Listed below are 14 point defects in crystals that contain yttrium together with their density of states near the Fermi level and distance to the site's neighbours. These values were obtained from calculations with PBEsol performed in VASP 6.6.1.

| crystal | crystal structure | defect | DOS within 0.4 eV of the Fermi level (states/eV per atom) | mean distance to neighbours (Å) |
|---|---|---|---|---|
| Y2Zn17 | R-3m | 2.94% Ni | 0.297 | 2.7630 |
| YOs2 | P6_3/mmc | 8.33% Hf | 0.925 | 3.1034 |
| YSc5N6 | P-3m1 | Al-doped, cell of 36 atoms | 0.038 | 2.1817 |
| YTaW4 | F-43m | Zr-doped, cell of 24 atoms | 0.542 | 3.2016 |
| YS | rock salt | Te-doped, cell of 32 atoms | 0.454 | 2.9217 |
| YSb | rock salt | 25% Sn | 0.348 | 3.0606 |
| YRu3B2 | P6/mmm | 16.7% P | 0.571 | 2.2922 |
| YCuAs2 | P4/nmm | Si-doped, cell of 32 atoms | 0.213 | 2.8412 |
| Y2AlSi2 | Immm | 25% In | 0.420 | 2.7057 |
| YHfC4 | Pmmm | 16.7% Ca | 0.214 | 2.7877 |
| YCo5 | P6/mmm | 6.67% Cu | 1.353 | 2.4143 |
| YNi2B2C | I4/mmm | 25% Cu | 0.448 | 2.1414 |
| Ba2YCu3O8 | P4/mmm | 12.5% S | 0.593 | 2.3426 |
| YAlIr | Imma | 25% Zn | 0.609 | 2.6659 |

The distance to the site's neighbours did not follow the density of states near the Fermi level in any recognizable way among these crystals. For Te-doped YS and YNi2B2C with 25% Cu, the density of states near the Fermi level nearly coincided (0.454 states/eV per atom against 0.448 states/eV per atom), but the distance to the site's neighbours did not (2.9217 Å against 2.1414 Å).